The numbers below are calculated, not measured: density of states near the Fermi level and mean nearest-neighbour distance for 12 sheets that contain sulfur, obtained with PBE+D3(BJ) in GPAW 26.7.0.

```
crystal,form,DOS within 0.2 eV of the Fermi level (states/eV per atom),mean nearest-neighbour distance (Å)
Hf3TaSe7S,2 layers,0.318,2.59
TiSeS,2 layers,0.242,2.45
ScNbSe2S2,single layer,0.176,2.52
TaS2,"parallel, S over a hollow",0.738,2.47
ZnAl2S4,"turned 180°, S over S",0.136,2.28
ReTeS,single layer,0.756,2.51
Ta2SiS2,single layer,0.343,2.50
Al2CuS4,"parallel, S over a deeper S",0.310,2.26
NbSO,"turned 180°, O over Nb",1.183,2.21
NbSeS,"parallel, Se over Nb",0.874,2.51
ReSeS,single layer,0.568,2.42
TiSnSeS3,single layer,0.192,2.49
```

Of all the entries, NbSO has the smallest mean nearest-neighbour distance (2.21 Å), while Hf3TaSe7S has the largest (2.59 Å). There is no clear trend linking density of states near the Fermi level and mean nearest-neighbour distance among the entries here.